The table lists the maximum gap near the Fermi level and maximum atomic spin moment of 8 point defects in crystals that contain oxygen, calculated with DD-RSH-CAM in the unnamed plane-wave code. Prior to these calculations, all structures were relaxed using r2SCAN.

| crystal | crystal structure | defect | max. gap near the Fermi level (eV) | max. spin moment of an atom (μB) |
|---|---|---|---|---|
| La2MgGeO6 | R-3 | Al-doped, cell of 40 atoms | 6.4 | 0.103 |
| TaInO4 | P2/c | 3.12% H | 4.7 | 0.147 |
| ZrSiO4 | I4_1/amd | Ga-doped, cell of 36 atoms | 6.8 | 0.158 |
| TiO2 | I4_1/amd | La-doped, cell of 30 atoms | 2.6 | 0.301 |
| Sr4SnO6 | R-3c | Sr vacancy (6-fold site), cell of 43 atoms | 4.2 | 0.342 |
| TiZnO3 | R-3 | In-doped, cell of 40 atoms | 3.7 | 0.704 |
| LuVO4 | I4_1/a | close pair of Se dopants, cell of 24 atoms | 3.3 | 0.831 |
| Bi2SeO2 | I4/mmm | 6.25% Ru | 1.2 | 3.553 |

Crystals with a larger maximum gap near the Fermi level tend to have a smaller maximum atomic spin moment. The tendency does not hold for In-doped TiZnO3 compared with La-doped TiO2. Although the maximum gap near the Fermi level of In-doped TiZnO3 is larger, 3.7 eV as opposed to 2.6 eV, its maximum atomic spin moment of 0.704 μB is larger than the 0.301 μB of La-doped TiO2. Of all entries, the maximum gap near the Fermi level is largest for Ga-doped ZrSiO4, at 6.8 eV, and smallest for Bi2SeO2 with 6.25% Ru, at 1.2 eV.